### Point defects in crystals that contain zinc and their change in volume per atom and distance to the site's neighbours

This table covers 10 point defects in crystals that contain zinc. It shows the change in volume per atom and distance to the site's neighbours of each. The values were computed with PET-OMAD-S, using UPET 0.3.1.

\begin{tabular}{lrrrr}
\hline
crystal & crystal structure & defect & change in volume (\%) & mean distance to neighbours (Å) \\
\hline
ZnPb & CsCl type & Mg-doped, cell of 32 atoms & 0.7 & 3.19 \\
ZnSnAs2 & I-42d & 12.5\% S & -0.4 & 2.53 \\
Zn2HgS3 & P3m1 & P-doped, cell of 36 atoms & 0.0 & 2.38 \\
TiZnIr2 & Heusler & 7.69\% W & 0.3 & 2.62 \\
Mg2Zn2AgAu & P-6m2 & Al-doped, cell of 36 atoms & 0.3 & 2.54 \\
ZnCu2SiTe4 & I-42m & Ag-doped, cell of 32 atoms & 0.5 & 2.71 \\
ZnSe & wurtzite & I-doped, cell of 36 atoms & 2.1 & 2.76 \\
Zn3CdO4 & P-4m2 & In-doped, cell of 32 atoms & 0.4 & 2.10 \\
Zn2SiGeN4 & Pc & 25\% Al & -0.3 & 1.92 \\
BaZnAsF & P4/nmm & 12.5\% Te & 2.2 & 2.82 \\
\hline
\end{tabular}

BaZnAsF with 12.5% Te has the largest change in volume per atom in the table, at 2.2 %. ZnSnAs2 with 12.5% S has the smallest, at −0.4 %. Crystals with a larger change in volume per atom mostly have a larger distance to the site's neighbours as well. This is a tendency, not a strict rule. In-doped Zn3CdO4 and ZnSnAs2 with 12.5% S go against this tendency. In-doped Zn3CdO4 has the larger change in volume per atom, 0.4 % against −0.4 %. Yet its distance to the site's neighbours is smaller, 2.10 Å against 2.53 Å.